Each row is one of 7 point defects in crystals that contain oxygen. The columns give the distance to the site's neighbours and density of states near the Fermi level. These are calculated values (r2SCAN+rVV10, VASP 6.6.1).

| crystal | crystal structure | defect | mean distance to neighbours (Å) | DOS within 0.4 eV of the Fermi level (states/eV per atom) |
|---|---|---|---|---|
| TiBrO | Pmmn | 25% Te | 2.6045 | 0.6 |
| Fe2TeO6 | P4_2/mnm | 8.33% P | 2.1841 | 0.2 |
| K2ZrWO6 | P4/mmm | Sb-doped, cell of 40 atoms | 1.9917 | 0.0 |
| ReMoO6 | P4mm | 16.7% F | 1.9402 | 0.3 |
| SnO | P4/nmm | Si-doped, cell of 32 atoms | 1.8823 | 0.1 |
| CuSn3O4 | P4mm | 16.7% Al | 1.8427 | 0.1 |
| CuO | zinc blende | 25% N | 1.8322 | 0.7 |

Of all crystals in the table, CuO with 25% N has the highest density of states near the Fermi level (0.7 states/eV per atom). Sb-doped K2ZrWO6 has the lowest density of states near the Fermi level (0.0 states/eV per atom). In this table, density of states near the Fermi level and distance to the site's neighbours show no clear relation.